Table of density and mean nearest-neighbour distance for crystals that contain cadmium

The values below were calculated, not measured. They cover density and mean nearest-neighbour distance for 8 crystals that contain cadmium and were obtained with MACE-MPA-0 in MACE.

| crystal | density (g/cm³) | mean nearest-neighbour distance (Å) |
|---|---|---|
| LiCdCl3 (cubic perovskite) | 2.644 | 2.823 |
| CdP2O6 (C2/c) | 3.677 | 1.606 |
| RbYCdN2 (P222) | 4.166 | 2.506 |
| Mg2ZnCdSe4 (I-42m) | 4.175 | 2.551 |
| MgCd2HgS4 (Cm) | 4.666 | 2.527 |
| CdCu2SiTe4 (I-42m) | 5.553 | 2.626 |
| CdO (P6_3mc) | 6.243 | 2.229 |
| Eu2CdHg (Heusler) | 8.377 | 3.412 |

Across these crystals, the mean nearest-neighbour distance showed no clear dependence on the density.